# Computed minimum direct gap, effective hole mass and effective electron mass of selected crystals that contain sulfur

Here we collect calculated minimum direct gap, effective hole mass and effective electron mass for 7 crystals that contain sulfur. The calculations used LDA and were run in SIESTA 5.4.2. Structural relaxation was done beforehand with rVV10.

| crystal | minimum direct gap (eV) | hole mass (mₑ) | electron mass (mₑ) |
|---|---|---|---|
| Bi4Se3S3 (Pm) | 1.04 | 1.3 | 0.6 |
| WMo3S12 (Pm) | 0.92 | 1.0 | 2.4 |
| MoS2 (P6_3/mmc) | 1.55 | 0.7 | 0.7 |
| In2SiS3 (P-1) | 1.69 | 0.5 | 0.4 |
| CdSn5S6 (Pm) | 0.76 | 0.4 | 0.3 |
| GeBi2Sb2S7 (P3m1) | 0.42 | 0.4 | 0.2 |
| Pb2SeS (Amm2) | 0.86 | 0.2 | 0.1 |

Looking at the effective electron mass column, the largest value is 2.4 mₑ for WMo3S12 and the smallest is 0.1 mₑ for Pb2SeS. Crystals with a larger effective electron mass mostly have a larger effective hole mass as well, though this is a tendency and not a strict rule. The trend does not hold for WMo3S12 and Bi4Se3S3. The effective electron mass is 2.4 mₑ for WMo3S12 and 0.6 mₑ for Bi4Se3S3, while the effective hole mass is 1.0 mₑ and 1.3 mₑ respectively, so the effective hole mass of WMo3S12 is smaller.